### Crystals of the CsCl type: Fermi velocity and degree of spin polarisation near the Fermi level

I calculated the Fermi velocity and degree of spin polarisation near the Fermi level of 6 crystals of the CsCl type with rSCAN in Quantum ESPRESSO 7.5, and the table below lists the results. The geometries come from an earlier relaxation with PBE. I did not calculate the mean atomic mass. It comes from the chemical formula alone.

```
crystal  mean atomic mass (u)  mean Fermi velocity (×10⁵ m/s)  degree of spin polarisation (%)
FeCo                    57.39                             7.7                               12
CoSi                    43.51                             4.6                               27
RuMo                    98.51                             4.9                               36
TiCo                    53.40                             4.3                               66
CoPt                   127.01                             4.5                               75
NiPd                    82.56                             3.8                               80
```

As a rule, a higher Fermi velocity goes with a lower degree of spin polarisation near the Fermi level in this table. An exception I find is RuMo, whose Fermi velocity (4.9 ×10⁵ m/s) is higher than that of CoSi (4.6 ×10⁵ m/s) while its degree of spin polarisation near the Fermi level (36 %) is higher than that of CoSi (27 %). NiPd has the highest degree of spin polarisation near the Fermi level in the table, 80 %, and FeCo the lowest, 12 %.